Effective electron mass and effective hole mass of crystals that contain mercury

This table holds effective electron mass and effective hole mass for 13 crystals that contain mercury, all calculated in VASP at the LDA level.

| crystal | electron mass (mₑ) | hole mass (mₑ) |
|---|---|---|
| Mg2ZnHg3Te6 (Cm) | 0.04 | 0.110 |
| Zn5CdHg2Te8 (Pm) | 0.05 | 0.119 |
| Cd4HgSeS4 (I-4m2) | 0.06 | 0.158 |
| MgCdHgTe3 (Imm2) | 0.06 | 0.150 |
| ZnHgS2 (P3m1) | 0.06 | 0.162 |
| Mg3Cd4HgSe8 (Pm) | 0.09 | 0.250 |
| Mg3BeHg3S7 (R3m) | 0.13 | 0.310 |
| Zn5Cd2HgS8 (Pm) | 0.14 | 0.370 |
| MgZn3HgS5 (R3m) | 0.15 | 0.453 |
| Mg3Cd4HgS8 (Pm) | 0.16 | 0.421 |
| HgPbS2 (R3m) | 0.18 | 0.631 |
| ZnHgF4 (Cmmm) | 0.39 | 2.343 |
| HgCN2 (R-3m) | 0.53 | 0.639 |

ZnHgF4 has the largest effective hole mass, 2.343 mₑ. Mg2ZnHg3Te6 has the smallest, 0.110 mₑ. As a rule, the effective hole mass is larger in crystals whose effective electron mass is larger. An exception: Mg3Cd4HgS8 has a larger effective electron mass than MgZn3HgS5 (0.16 mₑ, 0.15 mₑ), while its effective hole mass of 0.421 mₑ is smaller than the 0.453 mₑ of MgZn3HgS5.